Minimum direct gap and effective hole mass of crystals that contain indium

Below, minimum direct gap and effective hole mass for 9 crystals that contain indium. All of it was calculated in GPAW at the r2SCAN level.

| crystal | structure | minimum direct gap (eV) | hole mass (mₑ) |
|---|---|---|---|
| LaYIn2O6 | P3m1 | 2.1 | 5.46 |
| In2TeS2 | I4_1md | 2.0 | 2.19 |
| Al3InO6 | R3 | 4.6 | 2.10 |
| In2B3P2N3 | Cm | 1.0 | 0.65 |
| AlInSe3 | R-3 | 0.9 | 0.55 |
| YAl3InN5 | Imm2 | 2.0 | 0.49 |
| Ga5InAs3P3 | Cm | 1.1 | 0.20 |
| In4AsP3 | Cm | 0.8 | 0.16 |
| In5AsP4 | Cm | 0.8 | 0.15 |

Averaged over the 4 crystals that contain phosphorus, the minimum direct gap is 0.9 eV, against 2.3 eV for the rest. Crystals with a larger minimum direct gap tend to have a larger effective hole mass as well, though not in every case. The trend fails for YAl3InN5 and In2B3P2N3. YAl3InN5 leads in minimum direct gap, 2.0 eV to 1.0 eV, and yet its effective hole mass of 0.49 mₑ is smaller than the 0.65 mₑ of In2B3P2N3.

Keep in mind that these calculations say nothing about whether each crystal can be made. Some are known only on paper.